## Crystals that contain cadmium: band gap, effective hole mass and volume per atom

The table below lists band gap, effective hole mass and volume per atom for 7 crystals that contain cadmium, all calculated with PBEsol in VASP.

```
crystal                structure  band gap (eV)  hole mass (mₑ)  volume per atom (Å³)
MgCdF4                    P4/mmm           3.78           2.043                 11.59
NaCdCl3         cubic perovskite           1.74           0.544                 27.08
MgBeCd2Se4                  Pmm2           1.39           0.286                 24.48
CdSi2PbO7                     C2           1.27           1.554                 12.63
RbKY2Cd2As4                   Cm           0.72           0.377                 26.37
Cd6Te2SeS3                    Cm           0.51           0.199                 28.26
Cd3Pb9Te6Se4S2              C2/m           0.42           0.221                 28.76
```

The effective hole mass and the band gap mostly rise together in this table. Compared with NaCdCl3, CdSi2PbO7 has a larger effective hole mass, 1.554 mₑ against 0.544 mₑ. Even so, its band gap of 1.27 eV is smaller than that of NaCdCl3, 1.74 eV. A mean band gap of 0.77 eV holds for the 3 crystals that contain selenium. For the remaining crystals it is 1.88 eV. Between Cd3Pb9Te6Se4S2, at 0.42 eV, and MgCdF4, at 3.78 eV, lie all other band gaps of the table.